**Table of mean nearest-neighbour distance and energy above the bulk, sheets that contain hafnium**

The table lists the mean nearest-neighbour distance and energy above the bulk of 12 sheets that contain hafnium. All values were calculated with PBE+D3(BJ) in GPAW.

```
crystal              form  mean nearest-neighbour distance (Å)  energy above the bulk (J/m²)
HfCdCl6          2 layers                               2.4899                         0.178
HfSn2S6      single layer                               2.5632                         0.328
HfO2             2 layers                               2.1111                         0.355
ZrHfP2Cl2    single layer                               2.5655                         0.359
Hf2Sn2Se3S5      2 layers                               2.5835                         0.385
HfSnSe2S2        3 layers                               2.6100                         0.386
Hf3Se2S4     single layer                               2.5699                         0.395
ZrHf2TeS5        2 layers                               2.5670                         0.397
ZrHf3S8          2 layers                               2.5440                         0.419
HfTiS6           2 layers                               2.3006                         0.439
HfPtTe2S2    single layer                               2.5323                         0.527
SrHfTe6      single layer                               3.0611                         0.529
```

Of all entries, SrHfTe6 shows the largest mean nearest-neighbour distance, 3.0611 Å. At the other end is HfO2, with 2.1111 Å. The mean nearest-neighbour distance and the energy above the bulk show no clear relation in this table.